Here are 13 point defects in crystals that contain lead with their defect formation energy and outward shift of the neighbours. The values come from LDA calculations run in VASP 6.6.1.

| crystal | crystal structure | defect | defect formation energy (eV) | mean outward shift of neighbours (Å) |
|---|---|---|---|---|
| PbTiO3 | P4mm | O vacancy (next to 2 Ti), cell of 29 atoms | 5.37 | 0.12 |
| Pb4Te3Se | R-3m | Se-on-Te antisite (site 2 of 2), cell of 32 atoms | -0.24 | -0.10 |
| AlCo2Pb2 | P-3m1 | Al vacancy, cell of 29 atoms | 2.62 | -0.09 |
| VAlPb2O6 | Amm2 | V vacancy, cell of 39 atoms | 11.13 | 0.28 |
| HfTiPb2O6 | Pmm2 | O vacancy (site 4 of 5), cell of 29 atoms | 5.17 | 0.18 |
| GePbO4 | Pmn2_1 | Ge-on-Pb antisite, cell of 24 atoms | -2.47 | -0.19 |
| PbS | rock salt | Pb vacancy, cell of 31 atoms | 1.09 | 0.04 |
| PbGeO3 | cubic perovskite | Ge-on-Pb antisite, cell of 40 atoms | 0.74 | -0.01 |
| ZrPbBi2O6 | R3 | Bi vacancy (site 2 of 2), cell of 29 atoms | 3.34 | 0.36 |
| ZrTiPb2O6 | P4mm | Pb vacancy (site 1 of 2), cell of 29 atoms | 4.74 | 0.09 |
| Pb5SeS4 | R-3m | S vacancy (site 2 of 2), cell of 29 atoms | 2.32 | -0.08 |
| SiGe2Pb | P3m1 | Pb vacancy (next to 4 Ge), cell of 31 atoms | 0.56 | -0.68 |
| CsPb2Br5 | I4/mcm | Cs vacancy, cell of 31 atoms | 5.01 | 0.03 |

As a rule, though with exceptions, the defect formation energy is higher where the outward shift of the neighbours is larger. This does not hold for the Bi vacancy in ZrPbBi2O6 and the O vacancy in PbTiO3, though: the outward shift of the neighbours of the Bi vacancy in ZrPbBi2O6 is larger (0.36 Å compared with 0.12 Å), yet its defect formation energy is lower than that of the O vacancy in PbTiO3 (3.34 eV compared with 5.37 eV). The Pb vacancy in PbS and the Al vacancy in AlCo2Pb2 are another exception: the Pb vacancy in PbS has the larger outward shift of the neighbours (0.04 Å against -0.09 Å), yet its defect formation energy is lower (1.09 eV against 2.62 eV). Note on the defects: they are neutral, and atoms are exchanged with the pure elements in the energies.